## Computed in-plane Young's modulus and mean nearest-neighbour distance for sheets that contain indium

You'll find 9 sheets that contain indium listed below together with their in-plane Young's modulus and mean nearest-neighbour distance, each calculated with PET-OMat-S using UPET 0.3.1.

| crystal | in-plane Young's modulus (N/m) | mean nearest-neighbour distance (Å) |
|---|---|---|
| GaInS3 | 83 | 2.3803 |
| GaInCl6 | 21 | 2.4266 |
| Ga5InTe2Se3S | 57 | 2.5019 |
| Ga4In2Te2Se3S | 54 | 2.5132 |
| GaInSe3 | 66 | 2.5260 |
| InCl3 | 18 | 2.5623 |
| InCl | 11 | 2.8491 |
| InBr | 13 | 3.0246 |
| InI | 11 | 3.2445 |

There is a general tendency for the mean nearest-neighbour distance to be smaller where the in-plane Young's modulus is higher. GaInSe3 goes against this: its in-plane Young's modulus is higher than that of GaInCl6 (66 N/m against 21 N/m), yet its mean nearest-neighbour distance is larger (2.5260 Å against 2.4266 Å). Of all the crystals here, InI has the largest mean nearest-neighbour distance (3.2445 Å) and GaInS3 the smallest (2.3803 Å).